Crystals that contain niobium, with mean nearest-neighbour distance, formation energy and density of states near the Fermi level

Below are 6 crystals that contain niobium, each with its mean nearest-neighbour distance, formation energy and density of states near the Fermi level as calculated with r2SCAN in the unnamed code.

```
crystal    structure  mean nearest-neighbour distance (Å)  formation energy (eV/atom)  DOS within 0.2 eV of the Fermi level (states/eV per atom)
TiNbAlC       P6_3mc                               2.3171                       −0.75                                                        0.3
SrNbAl2O6      I-42m                               1.9784                       −2.91                                                        0.4
NbAlRhW         P4mm                               2.6888                       −0.30                                                        0.7
HfNbSi          Ima2                               2.6622                       −0.72                                                        0.5
ZrNb2CN2        P3m1                               2.2276                       −1.20                                                        0.4
TaNb2CN2        Imm2                               2.1656                       −1.01                                                        0.3
```

The formation energy ranges from −2.91 eV/atom for SrNbAl2O6 up to −0.30 eV/atom for NbAlRhW. Crystals with a higher formation energy mostly have a larger mean nearest-neighbour distance too. ZrNb2CN2 and TaNb2CN2 are one counterexample. The formation energy of TaNb2CN2 (−1.01 eV/atom) is higher than that of ZrNb2CN2 (−1.20 eV/atom), but the mean nearest-neighbour distance of TaNb2CN2 (2.1656 Å) is smaller than that of ZrNb2CN2 (2.2276 Å).